I've put the mean nearest-neighbour distance and band gap of 9 crystals that contain gallium into the table below. The figures come from r2SCAN+D3(BJ) calculations run in GPAW. Unlike the other values, the mean atomic mass does not depend on the calculations, only on the formula.

| crystal | structure | mean atomic mass (u) | mean nearest-neighbour distance (Å) | band gap (eV) |
|---|---|---|---|---|
| GaIn2Te4 | P3m1 | 115.7 | 2.761 | 0.0 |
| NbGaTe2Se2 | P-6m2 | 96.0 | 2.699 | 0.0 |
| Ga2In6Te3Se5 | Pm | 100.4 | 2.628 | 0.6 |
| Ga2BiAs | P-4m2 | 105.8 | 2.551 | 0.0 |
| Al5Ga3Te3Se3S2 | Pm | 64.2 | 2.454 | 1.3 |
| GaInS2 | P3m1 | 62.2 | 2.431 | 1.5 |
| AlGaCu2Se4 | I-4 | 67.5 | 2.401 | 1.1 |
| GaInO3 | R3c | 46.5 | 1.987 | 2.4 |
| AlGaIn2N4 | Pm | 47.8 | 1.964 | 1.1 |

On the whole, crystals with a larger mean nearest-neighbour distance also have a higher mean atomic mass, though not without exceptions. There are exceptions, such as NbGaTe2Se2 compared with Ga2BiAs. The mean nearest-neighbour distance is larger for NbGaTe2Se2, at 2.699 Å rather than 2.551 Å, and yet the mean atomic mass is lower, at 96.0 u rather than 105.8 u. GaIn2Te4 has the largest mean nearest-neighbour distance in the table, at 2.761 Å, and AlGaIn2N4 the smallest, at 1.964 Å.